The table below lists the calculated mean nearest-neighbour distance and surface energy of 15 films that contain titanium, obtained with PET-MAD-S 1.6 in UPET 0.3.1.

<table>
<tr><th>crystal</th><th>crystal structure</th><th>film</th><th>mean nearest-neighbour distance (Å)</th><th>surface energy (J/m²)</th></tr>
<tr><td>HfTi3(110)</td><td>Pmmm</td><td>7.3 Å</td><td>2.800</td><td>2.0</td></tr>
<tr><td>HfTiGe2(010)</td><td>Amm2</td><td>5.7 Å</td><td>2.690</td><td>1.6</td></tr>
<tr><td>TiTaRe2(110)</td><td>Heusler</td><td>8.9 Å</td><td>2.657</td><td>3.3</td></tr>
<tr><td>TiMo(001)</td><td>P2_1/m</td><td>10.1 Å</td><td>2.565</td><td>2.6</td></tr>
<tr><td>Ti2SiGe3(001)</td><td>P2/c</td><td>4.3 Å</td><td>2.559</td><td>1.5</td></tr>
<tr><td>TiNbGe4(110)</td><td>F222</td><td>6.6 Å</td><td>2.546</td><td>1.5</td></tr>
<tr><td>TiGaNiRu(110)</td><td>P4mm</td><td>8.7 Å</td><td>2.489</td><td>1.8</td></tr>
<tr><td>TiSi(001)</td><td>Pnma</td><td>9.9 Å</td><td>2.452</td><td>2.5</td></tr>
<tr><td>TiTa2C3(001)</td><td>Immm</td><td>18.8 Å</td><td>2.171</td><td>3.9</td></tr>
<tr><td>Hf4TiC5(100)</td><td>C2/m</td><td>9.3 Å</td><td>2.142</td><td>4.2</td></tr>
<tr><td>HfTiN(010)</td><td>Cmmm</td><td>14.9 Å</td><td>2.129</td><td>2.7</td></tr>
<tr><td>TiNb2CN2(010)</td><td>Imm2</td><td>6.5 Å</td><td>2.121</td><td>1.4</td></tr>
<tr><td>TiNbN2(001)</td><td>I4_1/amd</td><td>8.6 Å</td><td>2.111</td><td>1.0</td></tr>
<tr><td>TiNbC2(10-10)</td><td>R-3m</td><td>3.6 Å</td><td>2.051</td><td>3.1</td></tr>
<tr><td>Ti4CN(100)</td><td>I-4m2</td><td>6.2 Å</td><td>2.042</td><td>2.2</td></tr>
</table>

The mean nearest-neighbour distance spans from 2.042 Å for Ti4CN(100) up to 2.800 Å for HfTi3(110). Knowing the mean nearest-neighbour distance of a crystal here tells us little about its surface energy. Compare Hf4TiC5(100) (mean nearest-neighbour distance 2.142 Å, surface energy 4.2 J/m²) with HfTiN(010) (mean nearest-neighbour distance 2.129 Å, surface energy 2.7 J/m²): nearly equal in mean nearest-neighbour distance, yet clearly apart in surface energy.